**Crystals of space group P2_1/c that contain tellurium: band gap and lattice parameter a**

Each row holds one of 12 crystals of space group P2_1/c that contain tellurium, with its band gap and lattice parameter a as calculated by PBEsol in VASP.

| crystal | band gap (eV) | a (Å) |
|---|---|---|
| SnTe2O6 | 3.8 | 5.548 |
| GeTe2O6 | 3.6 | 5.243 |
| SiTe2O6 | 3.5 | 5.092 |
| PbTe2O6 | 1.7 | 5.840 |
| RuSbTe | 0.7 | 6.600 |
| Cd3TeO6 | 0.6 | 5.516 |
| VTeO4 | 0.1 | 4.995 |
| MgNiTe4 | 0.0 | 6.669 |
| Ag2Te | 0.0 | 7.834 |
| MgPdTe4 | 0.0 | 6.718 |
| CoAuTe4 | 0.0 | 6.636 |
| CoCuTe4 | 0.0 | 6.420 |

Crystals with a larger lattice parameter a mostly have a smaller band gap. SnTe2O6 and VTeO4 run against this tendency: SnTe2O6 has the larger lattice parameter a (5.548 Å against 4.995 Å), yet its band gap is larger (3.8 eV against 0.1 eV). The lattice parameter a climbs at each step of the series SiTe2O6 5.092 Å, GeTe2O6 5.243 Å, SnTe2O6 5.548 Å, PbTe2O6 5.840 Å, in which one element descends its group.